Listed below are 8 selenium-doped crystals that contain arsenic together with their change in volume per atom and distance to the site's neighbours, each obtained from an r2SCAN calculation in the unnamed code.

| crystal | crystal structure | defect | change in volume (%) | mean distance to neighbours (Å) |
|---|---|---|---|---|
| In7Sb2As5 | C2/m | Se-doped, cell of 28 atoms | -1.0 | 2.903 |
| In3SbAs2 | Pm | Se-doped, cell of 24 atoms | -0.2 | 2.779 |
| In6SbAs5 | Pm | Se-doped, cell of 24 atoms | 1.6 | 2.768 |
| Ga2In6As7P | Pm | Se-doped, cell of 32 atoms | 1.3 | 2.740 |
| In8As5N3 | I-4m2 | Se-doped, cell of 32 atoms | 0.4 | 2.707 |
| Al2AsP | P3m1 | Se-doped, cell of 48 atoms | 0.2 | 2.542 |
| Al5GaAs3N3 | P3m1 | Se-doped, cell of 48 atoms | 0.4 | 2.473 |
| Ca2Be4As3P | Cm | Se-doped, cell of 50 atoms | 0.0 | 2.429 |

At 1.6 %, the change in volume per atom of Se-doped In6SbAs5 exceeds that of every other entry, and at -1.0 %, the change in volume per atom of Se-doped In7Sb2As5 is below all the rest. No clear relationship between the change in volume per atom and the distance to the site's neighbours emerges from this table.